## Mean nearest-neighbour distance, birefringence and density for a set of crystals that contain nitrogen

In this exercise we work with 7 crystals that contain nitrogen, whose mean nearest-neighbour distance, birefringence and density were computed at the PBEsol level in the unnamed plane-wave code. Unlike the other columns, the mean atomic mass comes from the chemical formula, not from the calculations.

```
crystal    structure  mean nearest-neighbour distance (Å)  birefringence, extraordinary less ordinary index  density (g/cm³)  mean atomic mass (u)
Hf3N4          Fd-3m                               2.1026                                            0.0000             10.8                 84.50
In2C3N6         R-3c                               1.4056                                            0.6439              3.7                 31.79
MgGeN2          R-3m                               2.0790                                           -0.2036              5.5                 31.24
YAlBN3          P3m1                               1.7874                                           -0.2611              4.2                 28.12
ScAl2N3       P6_3mc                               1.9216                                           -0.0025              3.3                 23.49
Si5GeN8         R-3m                               1.8167                                            0.0254              4.5                 23.22
Ca4LiB3N6      Im-3m                               1.7373                                            0.0000              2.7                 20.27
```

Reading down the column, Hf3N4 has the largest mean nearest-neighbour distance, 2.1026 Å, and In2C3N6 the smallest, 1.4056 Å. If the rows are compared pairwise, the one with the higher density usually also has the larger mean nearest-neighbour distance. Against the tendency, YAlBN3 combines a higher density than ScAl2N3 (4.2 g/cm³ against 3.3 g/cm³) with a mean nearest-neighbour distance that is smaller (1.7874 Å against 1.9216 Å).